**Crystals that contain tin: densities**

Calculations with PBE in GPAW 26.7.0 supply the densities of the 9 crystals that contain tin shown below. Unlike the other columns, the mean atomic mass requires no calculation, being fixed by the formula.

| crystal | structure | mean atomic mass (u) | density (g/cm³) |
|---|---|---|---|
| Ga3Au3Sn2 | Pmm2 | 129.69 | 9.16 |
| GeSnPb4 | P4/mmm | 170.02 | 8.50 |
| TiCuSn | P6_3mc | 76.71 | 7.47 |
| Hf2Ge3Sn | I-4m2 | 115.60 | 6.57 |
| ZrSnO4 | P2_1/c | 45.66 | 6.51 |
| Sn3TeSe2 | I4/mmm | 106.95 | 6.03 |
| SrSnO2 | R3m | 59.58 | 5.12 |
| SiSn3 | P3m1 | 96.05 | 4.99 |
| Si2Ge2SnC | Imm2 | 55.36 | 4.68 |

Of the crystals in the table, Ga3Au3Sn2 has the highest density, at 9.16 g/cm³, and Si2Ge2SnC the lowest, at 4.68 g/cm³. Taken as a whole, the table shows a higher density for crystals whose mean atomic mass is higher. An exception is found in SiSn3 and ZrSnO4. The mean atomic mass of SiSn3 is higher (96.05 u against 45.66 u), but its density, at 4.99 g/cm³, is lower than that of ZrSnO4, at 6.51 g/cm³. Despite having heavier atoms, SiSn3 has the lower density. Its volume per atom is 31.970 Å³, against 11.637 Å³ for ZrSnO4, and this accounts for the difference.